We calculate the lattice parameter a and estimated Vickers hardness of 10 crystals with the zinc-blende structure with LAK, using VASP, and collect the values in the table below.

```json
[
  {"crystal": "InAs", "a (Å)": 6.21, "estimated Vickers hardness (GPa)": 4.0},
  {"crystal": "AlSb", "a (Å)": 6.27, "estimated Vickers hardness (GPa)": 5.1},
  {"crystal": "InP", "a (Å)": 5.98, "estimated Vickers hardness (GPa)": 5.5},
  {"crystal": "GaP", "a (Å)": 5.52, "estimated Vickers hardness (GPa)": 8.4},
  {"crystal": "AlP", "a (Å)": 5.50, "estimated Vickers hardness (GPa)": 8.5},
  {"crystal": "SiGe", "a (Å)": 5.62, "estimated Vickers hardness (GPa)": 9.9},
  {"crystal": "GaN", "a (Å)": 4.55, "estimated Vickers hardness (GPa)": 13.4},
  {"crystal": "SnC", "a (Å)": 5.10, "estimated Vickers hardness (GPa)": 14.4},
  {"crystal": "BP", "a (Å)": 4.55, "estimated Vickers hardness (GPa)": 27.5},
  {"crystal": "SiC", "a (Å)": 4.37, "estimated Vickers hardness (GPa)": 31.8}
]
```

Where the estimated Vickers hardness is higher, the lattice parameter a is mostly smaller. An exception is AlSb: its estimated Vickers hardness of 5.1 GPa is higher than that of InAs (4.0 GPa), while its lattice parameter a of 6.27 Å is larger than that of InAs (6.21 Å).

The series BP 27.5 GPa, AlP 8.5 GPa, GaP 8.4 GPa, InP 5.5 GPa replaces one element by the next one down its group, and the estimated Vickers hardness decreases at every step. The estimated Vickers hardness is highest for SiC, at 31.8 GPa, and lowest for InAs, at 4.0 GPa.